Crystals of space group P4_2/mnm that contain fluorine: calculated formation energy, lattice parameter a and maximum atomic spin moment

For 9 crystals of space group P4_2/mnm that contain fluorine, the formation energy, lattice parameter a and maximum atomic spin moment were calculated with PBE+U using VASP 6.6.1, and the results are collected in the table below.

| crystal | formation energy (eV/atom) | a (Å) | max. spin moment of an atom (μB) |
|---|---|---|---|
| MnAu2F6 | -1.69 | 5.034 | 4.2 |
| Zn2FeF6 | -2.60 | 4.794 | 3.8 |
| Fe2NiF6 | -2.52 | 4.774 | 3.8 |
| Fe2SnF6 | -2.55 | 5.081 | 3.8 |
| Fe2HgF6 | -2.29 | 4.972 | 3.8 |
| Co2AgF6 | -2.04 | 4.819 | 2.9 |
| Li2CrF6 | -2.96 | 4.658 | 2.0 |
| Na2VF6 | -3.13 | 5.044 | 1.0 |
| Li2VF6 | -3.17 | 4.667 | 1.0 |

Sorting the table by maximum atomic spin moment shows the formation energy generally increasing as well, with some exceptions. For Zn2FeF6 and Co2AgF6 the pattern is reversed: Zn2FeF6 has the larger maximum atomic spin moment (3.8 μB vs 2.9 μB) but the lower formation energy (-2.60 eV/atom vs -2.04 eV/atom). The highest formation energy in the table belongs to MnAu2F6, at -1.69 eV/atom, and the lowest to Li2VF6, at -3.17 eV/atom.